# Worked example: mean nearest-neighbour distance and density of crystals of space group P3m1

Using PBE+D3(BJ) as implemented in GPAW 26.7.0, the mean nearest-neighbour distance and density were calculated for 12 crystals of space group P3m1. The results are shown below. The mean atomic mass in the table is simply derived from the formula of each crystal.

```
crystal,mean nearest-neighbour distance (Å),mean atomic mass (u),density (g/cm³)
Re2TeSe3,2.547,122.8,10.1
TaSbBr,2.754,127.5,9.3
TaReTe2S2,2.533,114.4,9.1
Pt2Mo2Te3Se5,2.591,113.3,8.8
Pt2SeS3,2.424,94.2,8.8
ZrW3Se5S3,2.507,94.5,7.9
HfWSeS3,2.498,89.6,7.5
Hf5Se4S6,2.584,93.4,6.9
SnBiBr,3.050,135.9,6.8
Nb3ReSe4S4,2.496,75.8,6.5
Sn4Te4SeS3,2.764,96.7,6.1
Al3AsP2,2.377,36.3,2.9
```

- Crystals with a larger mean nearest-neighbour distance mostly have a higher mean atomic mass as well.
- Not every pair follows this. Although Sn4Te4SeS3 has a larger mean nearest-neighbour distance than Re2TeSe3 (2.764 Å against 2.547 Å), its mean atomic mass is lower (96.7 u against 122.8 u).
- In this set, no crystal has a mean nearest-neighbour distance above that of SnBiBr (3.050 Å), and none has one below that of Al3AsP2 (2.377 Å).

The calculations say nothing about whether each of these crystals can be made. Some of them exist only on paper so far.